## Films with (10-10) faces that contain zinc, calculated surface energy, band gap and work function

This table holds calculated surface energy, band gap and work function for 7 films with (10-10) faces that contain zinc. The calculations used PBE and were run in VASP.

<table>
<tr><th>crystal</th><th>crystal structure</th><th>film</th><th>surface energy (J/m²)</th><th>band gap (eV)</th><th>work function (eV)</th></tr>
<tr><td>LaZnNi(10-10)</td><td>P-62m</td><td>18.9 Å</td><td>1.127</td><td>0.00</td><td>2.752</td></tr>
<tr><td>Mg2Zn(10-10)</td><td>P-62m</td><td>4.6 Å</td><td>0.764</td><td>0.00</td><td>3.715</td></tr>
<tr><td>Zn(10-10)</td><td>hcp</td><td>13.8 Å</td><td>0.584</td><td>0.00</td><td>4.064</td></tr>
<tr><td>LiZnSb(10-10)</td><td>P6_3mc</td><td>3.9 Å</td><td>0.630</td><td>0.00</td><td>4.164</td></tr>
<tr><td>ZnPtSn2(10-10)</td><td>P-3m1</td><td>11.4 Å</td><td>0.636</td><td>0.00</td><td>4.264</td></tr>
<tr><td>ZnNiSn2(10-10)</td><td>P-3m1</td><td>11.0 Å</td><td>0.735</td><td>0.00</td><td>4.293</td></tr>
<tr><td>ZnGeN2(10-10)</td><td>R-3m</td><td>4.3 Å</td><td>1.132</td><td>0.00</td><td>5.125</td></tr>
</table>

Knowing the surface energy of a crystal here says little about its work function. ZnGeN2(10-10) and Zn(10-10) mark the two ends of the surface energy range. The value is 1.132 J/m² for ZnGeN2(10-10) and 0.584 J/m² for Zn(10-10). Compare LaZnNi(10-10) (surface energy 1.127 J/m², work function 2.752 eV) with ZnGeN2(10-10) (surface energy 1.132 J/m², work function 5.125 eV). The surface energies are close, the work functions clearly differ.